**The band gap and maximum atomic spin moment of crystals of space group Cmcm**

Calculations with r2SCAN in VASP 6.6.1 supplied the band gap and maximum atomic spin moment of the 12 crystals of space group Cmcm shown in the table.

| crystal | band gap (eV) | max. spin moment of an atom (μB) |
|---|---|---|
| NbCrO4 | 1.97 | 2.844 |
| NiCN2 | 1.66 | 1.486 |
| CoSO4 | 1.56 | 2.731 |
| VSe | 1.11 | 2.481 |
| FeHO2 | 0.62 | 4.176 |
| VPO4 | 0.60 | 1.888 |
| NaV2O5 | 0.44 | 0.584 |
| VCo2SiGe | 0.00 | 2.012 |
| Fe3NiB2 | 0.00 | 2.533 |
| CeAl2Ni | 0.00 | 0.759 |
| MnB | 0.00 | 2.288 |
| MnPbO2 | 0.00 | 3.249 |

FeHO2 shows the largest maximum atomic spin moment in the table (4.176 μB), while NaV2O5 shows the smallest maximum atomic spin moment (0.584 μB). The band gap does not follow the maximum atomic spin moment in any evident manner here. The mean maximum atomic spin moment is 1.593 μB for the 3 crystals that contain nickel and 2.473 μB for all other crystals in the table.